### Computed band gaps of selected crystals that contain phosphorus

The table below gives the band gaps of 8 crystals that contain phosphorus, which I calculated with evGW@r2SCAN in VASP. All structures used here had first been relaxed with PBEsol. The mean atomic mass needs no calculation. I derived it from the formula of each crystal.

| crystal | structure | mean atomic mass (u) | band gap (eV) |
|---|---|---|---|
| Zn2Si2As3P | C2 | 55.3 | 1.79 |
| Zn2Si2AsP3 | C2 | 44.3 | 1.96 |
| ZnSiP2 | I-42d | 38.9 | 2.09 |
| Li3PO4 | Pmn2_1 | 14.5 | 10.19 |
| B3AsP2 | Pmm2 | 28.2 | 1.99 |
| ZnSiAsP | I2_12_12_1 | 49.8 | 1.90 |
| Al3In2As4P | Imm2 | 64.1 | 1.82 |
| AlGaAsP | Pmm2 | 50.7 | 2.03 |

The band gap ranges from 1.79 eV for Zn2Si2As3P to 10.19 eV for Li3PO4. On the whole, the band gap falls as the mean atomic mass rises, though not for every pair. AlGaAsP and Zn2Si2AsP3 go against this: AlGaAsP has the higher mean atomic mass of the two (50.7 u against 44.3 u), yet its band gap is larger (2.03 eV against 1.96 eV).